**Values of surface energy and mean nearest-neighbour distance calculated for films that contain iron**

For 6 films that contain iron, the surface energy and mean nearest-neighbour distance were calculated with PET-OMat-S. The calculations were performed with UPET 0.3.1, and the results are collected in the table.

| crystal | crystal structure | film | surface energy (J/m²) | mean nearest-neighbour distance (Å) |
|---|---|---|---|---|
| FeCo(11-20) | R-3m | 3.8 Å | 2.42 | 2.3628 |
| MnFe2Co(11-20) | P3m1 | 7.3 Å | 2.73 | 2.3928 |
| Fe3Ni2(10-11) | R-3m | 9.9 Å | 2.41 | 2.3963 |
| Fe2As(100) | P4/nmm | 7.3 Å | 1.34 | 2.3976 |
| FeNiAs4(11-20) | R-3m | 6.1 Å | 0.58 | 2.4032 |
| FeCoNiPt(110) | Pmm2 | 4.2 Å | 1.77 | 2.4579 |

The mean nearest-neighbour distance ranges from 2.3628 Å for FeCo(11-20) to 2.4579 Å for FeCoNiPt(110). In general, a larger mean nearest-neighbour distance is accompanied by a lower surface energy. An exception to this trend is MnFe2Co(11-20): its mean nearest-neighbour distance is larger than that of FeCo(11-20) (2.3928 Å vs 2.3628 Å), yet its surface energy is higher (2.73 J/m² vs 2.42 J/m²). For Fe3Ni2(10-11) and Fe2As(100), nearly identical mean nearest-neighbour distances (2.3963 Å vs 2.3976 Å) are accompanied by distinctly different surface energies (2.41 J/m² vs 1.34 J/m²).